Computed band gap, shortest interatomic distance and volume per atom of crystals that contain germanium

For 14 crystals that contain germanium, we calculated the band gap, shortest interatomic distance and volume per atom with PBE in the unnamed plane-wave code, and the results are collected below.

\begin{tabular}{lrrrr}
\hline
crystal & structure & band gap (eV) & shortest distance (Å) & volume per atom (Å³) \\
\hline
CrGe & rock salt & 0.0 & 2.508 & 15.8 \\
WGe2 & Fm-3m & 0.0 & 2.653 & 19.2 \\
PtGe & Pnma & 0.0 & 2.508 & 16.9 \\
WGe & rock salt & 0.0 & 2.578 & 17.1 \\
TiGe2 & Fddd & 0.0 & 2.640 & 16.2 \\
TaGe2 & fluorite & 0.0 & 2.718 & 20.6 \\
Rh2Ge & Pnma & 0.0 & 2.495 & 14.2 \\
Mg2Ge & antifluorite & 0.2 & 2.780 & 22.1 \\
BaAg2GeS4 & I-42m & 0.6 & 2.245 & 24.2 \\
GeTe & R3m & 0.6 & 2.852 & 28.2 \\
GeO2 & rutile & 1.2 & 1.899 & 9.8 \\
Ge3N4 & P6\_3/m & 1.8 & 1.852 & 12.7 \\
RbGeF3 & cubic perovskite & 2.0 & 2.245 & 18.1 \\
GeO2 & P3\_121 & 3.2 & 1.767 & 14.4 \\
\hline
\end{tabular}

Crystals with a larger shortest interatomic distance mostly show a larger volume per atom as well, with some exceptions. One exception is TiGe2 against BaAg2GeS4: TiGe2 has the larger shortest interatomic distance (2.640 Å against 2.245 Å), yet its volume per atom is smaller, at 16.2 Å³ compared with 24.2 Å³. The shortest interatomic distance is largest for GeTe and smallest for GeO2 (P3_121), at 2.852 Å and 1.767 Å respectively.